The Fermi velocities of 6 crystals that contain oxygen are shown below. They were computed with Quantum ESPRESSO at the AM05 level. Before the calculations, all structures were relaxed with PBE. Unlike the other values, the mean atomic mass follows directly from the formula.

| crystal | mean Fermi velocity (×10⁵ m/s) | mean atomic mass (u) |
|---|---|---|
| LiTiO2 (P4/mmm) | 5.442 | 22 |
| NiO (rock salt) | 4.036 | 37 |
| CuO (P4_2/mmc) | 2.971 | 40 |
| MnCdO2 (R-3m) | 2.423 | 50 |
| CuAgO (half-Heusler) | 1.267 | 62 |
| AgAuO (half-Heusler) | 1.412 | 107 |

LiTiO2 has the highest Fermi velocity in the table (5.442 ×10⁵ m/s). The lowest belongs to CuAgO (1.267 ×10⁵ m/s). The table shows a tendency. The higher the Fermi velocity, the lower the mean atomic mass, in most cases. AgAuO goes against this tendency when set beside CuAgO. Its Fermi velocity is higher (1.412 ×10⁵ m/s against 1.267 ×10⁵ m/s). Its mean atomic mass is higher (107 u against 62 u).